Elastic constant C11 and density of crystals of space group Pn-3m

MACE-MPA-0 calculations in MACE supplied the elastic constant C11 and density of the 9 crystals of space group Pn-3m in the following table.

| crystal | C11 (GPa) | density (g/cm³) |
|---|---|---|
| Na2O | 21.04 | 1.6 |
| K3LiO2 | 69.92 | 2.1 |
| Rb3LiO2 | 64.87 | 3.4 |
| Ni2Si3Ge | 199.39 | 5.4 |
| Pd2Si3Ge | 146.93 | 6.0 |
| Cu2O | 130.88 | 6.0 |
| In2O | 40.23 | 6.1 |
| Ru2Si3Ge | 128.36 | 6.3 |
| Hg3P2 | 65.98 | 8.6 |

No clear relation between the elastic constant C11 and the density appears in this table. With nearly equal elastic constant C11, 64.87 GPa for Rb3LiO2 and 65.98 GPa for Hg3P2, the two crystals differ clearly in density: 3.4 g/cm³ against 8.6 g/cm³.